Minimum direct gap and effective electron mass in crystals that contain oxygen, calculated values

Calculated data: minimum direct gap and effective electron mass of 7 crystals that contain oxygen. Method: revPBE+D3(BJ). Program: SIESTA. Geometries were not relaxed here. They were taken from a relaxation with PBEsol. The column for mean atomic mass is not computed. It is taken from the chemical formula.

```
crystal     structure  mean atomic mass (u)  minimum direct gap (eV)  electron mass (mₑ)
SiO2         P6_3/mmc                    20                    6.348               3.760
SiGeO4           P2_1                    27                    4.289               0.645
Si3CO8           Cmmm                    19                    2.068               0.528
MgGeO3           C2/m                    29                    3.022               0.358
Mg4ZnO5        I4/mmm                    24                    3.806               0.346
Ge3CO8           Cmmm                    30                    0.681               0.238
MgZn4Cd3O8       P3m1                    47                    0.591               0.133
```

For minimum direct gap, the top value is 6.348 eV, for SiO2. The bottom value is 0.591 eV, for MgZn4Cd3O8. Effective electron mass and minimum direct gap tend to rise together. Where the effective electron mass is larger, the minimum direct gap is mostly larger. An example that breaks the trend is Si3CO8, whose effective electron mass of 0.528 mₑ is larger than the 0.346 mₑ of Mg4ZnO5, but whose minimum direct gap of 2.068 eV is smaller than the 3.806 eV of Mg4ZnO5. Crystals that contain silicon number 3. On average their minimum direct gap is 4.235 eV. For the remaining crystals it is 2.025 eV.